# Computed surface energy, electron affinity and ionisation energy of selected films that contain barium

The table below gives the surface energy, electron affinity and ionisation energy of 11 films that contain barium, all calculated with PBEsol in CP2K.

| crystal | crystal structure | film | surface energy (J/m²) | electron affinity (eV) | ionisation energy (eV) |
|---|---|---|---|---|---|
| BaSrHfTiO6(100) | I-4 | 11.4 Å | 1.3 | 3.400 | 6.21 |
| Ba2PbO4(001) | I4/mmm | 6.6 Å | 0.6 | 2.181 | 3.97 |
| Ba2LiReO6(110) | Fm-3m | 11.4 Å | 0.7 | 3.807 | 5.60 |
| BaTiSe3(11-20) | P3m1 | 6.8 Å | 0.0 | 3.668 | 4.95 |
| Ba2HfO4(001) | I4/mmm | 13.3 Å | 0.6 | 0.591 | 3.75 |
| BaCa2F6(10-10) | P-3m1 | 3.5 Å | 0.5 | 2.076 | 7.97 |
| Ba2CaMoO6(110) | Fm-3m | 11.8 Å | 1.0 | 3.044 | 5.13 |
| BaCl2(111) | fluorite | 12.5 Å | 0.2 | 1.893 | 7.14 |
| BaSrZrTiO6(100) | I-4 | 11.4 Å | 1.2 | 3.351 | 6.17 |
| BaSrZr2O6(100) | I-42m | 11.6 Å | 1.2 | 2.519 | 5.95 |
| BaSn2PbS4(010) | C2/m | 4.2 Å | 0.3 | 2.441 | 4.38 |

No consistent connection between the surface energy and the ionisation energy can be seen among these crystals. In this table the highest ionisation energy belongs to BaCa2F6(10-10) (7.97 eV) and the lowest to Ba2HfO4(001) (3.75 eV).